Calculated volume per atom, formation energy and density for crystals of space group P4/mmm

Using GPAW 26.7.0 with LDA, we calculated the volume per atom, formation energy and density of 9 crystals of space group P4/mmm. The table summarises these values.

<table>
<tr><th>crystal</th><th>volume per atom (Å³)</th><th>formation energy (eV/atom)</th><th>density (g/cm³)</th></tr>
<tr><td>TiAl5Co</td><td>14.61</td><td>-0.470</td><td>3.93</td></tr>
<tr><td>Ti2TaCo3</td><td>12.55</td><td>-0.384</td><td>10.00</td></tr>
<tr><td>CuSe3</td><td>20.16</td><td>0.105</td><td>6.19</td></tr>
<tr><td>Al3Ni2Ag</td><td>12.73</td><td>-0.505</td><td>6.66</td></tr>
<tr><td>TaNbCo6</td><td>11.26</td><td>-0.308</td><td>11.57</td></tr>
<tr><td>NbIr</td><td>15.20</td><td>-0.535</td><td>15.57</td></tr>
<tr><td>NiCu2Ag</td><td>11.98</td><td>0.125</td><td>10.18</td></tr>
<tr><td>CdCuO2</td><td>10.93</td><td>-0.894</td><td>7.90</td></tr>
<tr><td>LaYN2</td><td>15.92</td><td>-1.711</td><td>6.67</td></tr>
</table>

If we compare the volume per atom with the formation energy, no consistent pattern appears for these crystals. For the formation energy, the two extremes are NiCu2Ag, at 0.125 eV/atom, and LaYN2, at -1.711 eV/atom.